Calculations with optB88-vdW in SIESTA give the volume per atom and density of states near the Fermi level of the 12 crystals of space group P6_3/mmc listed below. The column of mean atomic masses is derived from the formulas rather than computed.

| crystal | volume per atom (Å³) | DOS within 0.2 eV of the Fermi level (states/eV per atom) | mean atomic mass (u) |
|---|---|---|---|
| KS | 40.134 | 3.3 | 35.58 |
| NbO2 | 12.409 | 0.8 | 41.63 |
| Zr2GaC | 17.188 | 0.4 | 66.05 |
| TaO2 | 12.422 | 0.9 | 70.98 |
| NaSb | 36.681 | 0.7 | 72.38 |
| InCu2 | 15.626 | 0.2 | 80.64 |
| VRu3 | 13.788 | 1.4 | 88.54 |
| VRh3 | 13.818 | 0.7 | 89.92 |
| TaSi | 21.002 | 0.9 | 104.52 |
| Hf2GaC | 16.425 | 0.3 | 109.68 |
| InAg2 | 19.845 | 0.3 | 110.19 |
| Pt | 15.866 | 1.9 | 195.08 |

Knowing the volume per atom of a crystal here says little about its mean atomic mass.